Below are band gap, electron affinity and ionisation energy for 6 films with (010) faces. These are calculated values, obtained with HLE16 in VASP. The crystal structures were relaxed beforehand with HSE06.

| crystal | crystal structure | film | band gap (eV) | electron affinity (eV) | ionisation energy (eV) |
|---|---|---|---|---|---|
| SrCa4O5(010) | C2/m | 5.1 Å | 2.33 | 1.579 | 3.909 |
| SrZnO2(010) | Pnma | 6.6 Å | 3.40 | 2.826 | 6.224 |
| HfO2(010) | Pnma | 9.9 Å | 3.95 | 5.154 | 9.107 |
| Al3Ga3Sb2As3P(010) | Cm | 6.1 Å | 1.19 | 5.224 | 6.413 |
| AlGa2As2P(010) | Imm2 | 5.9 Å | 1.36 | 5.335 | 6.700 |
| NiWO4(010) | P2/c | 16.9 Å | 0.52 | 9.119 | 9.639 |

Of all crystals listed, HfO2(010) has the largest band gap (3.95 eV) and NiWO4(010) the smallest (0.52 eV). Where the band gap is larger, the electron affinity is mostly smaller. The tendency does not hold for HfO2(010) and SrCa4O5(010). Here HfO2(010) has the larger band gap, 3.95 eV against 2.33 eV, but a larger electron affinity, 5.154 eV against 1.579 eV.